Calculated band gap, electron affinity and ionisation energy across films that contain sulfur

For 8 films that contain sulfur, the band gap, electron affinity and ionisation energy listed here were calculated with PBE, using PySCF. The structures used here had been relaxed beforehand with PBEsol.

| crystal | crystal structure | film | band gap (eV) | electron affinity (eV) | ionisation energy (eV) |
|---|---|---|---|---|---|
| CdS(11-20) | – | 8 Å, S at the surface | 1.986 | 4.060 | 6.0 |
| CdHgS2(11-20) | – | 8 Å, S at the surface | 1.471 | 4.335 | 5.8 |
| Cd2TeS(11-20) | P3m1 | 8.7 Å | 1.641 | 3.903 | 5.5 |
| KLiZnS2(100) | I-4m2 | 3.9 Å | 2.672 | 2.183 | 4.9 |
| Sn2TeS(11-20) | R-3m | 4.3 Å | 1.113 | 3.629 | 4.7 |
| Pb2TeS(11-20) | R-3m | 8.7 Å | 1.069 | 3.581 | 4.7 |
| VGaS4(110) | Cmcm | 5.6 Å | 0.904 | 3.728 | 4.6 |
| Pb3TeSeS(100) | I4mm | 6.5 Å | 0.438 | 3.938 | 4.4 |

Where the band gap is larger, the ionisation energy is usually higher too. One exception is KLiZnS2(100): its band gap is larger than that of CdHgS2(11-20) (2.672 eV against 1.471 eV), yet its ionisation energy, 4.9 eV, is lower than that of CdHgS2(11-20), 5.8 eV.